Using SevenNet 0.13.0, the shear modulus, mean nearest-neighbour distance and bulk modulus of 10 crystals of space group Amm2 that contain oxygen were calculated with SevenNet-l3i5. The results are set out in the table below.

```
crystal    shear modulus (GPa)  mean nearest-neighbour distance (Å)  bulk modulus (GPa)
TaAlPb2O6                   95                               2.1106               171.0
Sr2ScTaO6                   67                               2.1275               131.1
MgTiGeO5                    67                               1.8965               158.6
BaZr2PbO6                   63                               2.1910               122.4
La3AlO6                     48                               2.1312               125.1
ScNbPb2O6                   38                               2.0549                93.4
Mg2CrMoO8                   34                               1.7803                56.7
TiSnPb2O6                   28                               2.0433                62.1
MgZn2CdO4                   27                               2.0163               103.2
YBi3Se2O4                   26                               2.4930                73.4
```

Of all the crystals listed, TaAlPb2O6 has the highest bulk modulus (171.0 GPa) and Mg2CrMoO8 the lowest (56.7 GPa). There is a tendency for shear modulus and bulk modulus to go together: a higher shear modulus generally comes with a higher bulk modulus. Not every pair fits, however. For Mg2CrMoO8 and MgZn2CdO4 the shear modulus is 34 GPa and 27 GPa, and the bulk modulus is 56.7 GPa and 103.2 GPa, so the higher shear modulus here goes with the lower bulk modulus.